Below are minimum optical phonon frequency and entropy at 298 K for 11 crystals that contain aluminium. Every value is a calculated result. The calculations used PBEsol and were run in VASP 6.6.1.

| crystal | structure | min. optical phonon at Γ (cm⁻¹) | entropy at 298 K (J/(K·mol of atoms)) |
|---|---|---|---|
| Al2CdTe4 | I-4 | 50 | 40.7 |
| ZnAl2Te4 | I-4 | 61 | 38.9 |
| Al2BSb3 | P3m1 | 43 | 30.2 |
| AlCu2Ru | F-43m | 175 | 29.9 |
| Ca3Al2Si2 | Immm | 99 | 29.5 |
| AlCl3 | R-3c | 117 | 27.8 |
| Al4As3P | P-43m | 94 | 26.0 |
| Al2NiRu | P4/mmm | 167 | 24.6 |
| Al3InP4 | I-42m | 102 | 24.1 |
| AlGaIn2N4 | P-42m | 122 | 18.2 |
| ScAlN2 | C2/m | 213 | 13.4 |

Sorting by minimum optical phonon frequency gives a rough picture of the entropy at 298 K. Crystals with a higher minimum optical phonon frequency mostly have a lower entropy at 298 K. AlCu2Ru and Al3InP4 are an example of an exception. Although the minimum optical phonon frequency of AlCu2Ru is higher, at 175 cm⁻¹ against 102 cm⁻¹, its entropy at 298 K is higher, at 29.9 J/(K·mol of atoms) against 24.1 J/(K·mol of atoms).